For 8 crystals of space group I-4m2 that contain sulfur, lattice parameter a, band gap and formation energy were calculated with AM05 using SIESTA 5.4.2. The results are listed below. Band gaps calculated with AM05 are usually smaller than measured ones.

| crystal | a (Å) | band gap (eV) | formation energy (eV/atom) |
|---|---|---|---|
| SnBi2Te2S2 | 6.064 | 0.000 | -0.1514 |
| SnSb2Te2S2 | 5.966 | 0.000 | -0.0692 |
| SnAs2Te2S2 | 5.769 | 0.000 | 0.0803 |
| W4BS | 4.549 | 0.000 | 0.3594 |
| W4SN | 4.547 | 0.000 | 0.3301 |
| W4CS | 4.530 | 0.000 | 0.4501 |
| Cd5TeS4 | 4.250 | 0.560 | -0.5291 |
| Zn5TeSe2S2 | 4.024 | 1.205 | -0.5525 |

Band gap and lattice parameter a tend to move in opposite directions: where band gap is larger, lattice parameter a is usually smaller. In the series SnAs2Te2S2 5.769 Å, SnSb2Te2S2 5.966 Å, SnBi2Te2S2 6.064 Å, only one element changes, and lattice parameter a increases at every step.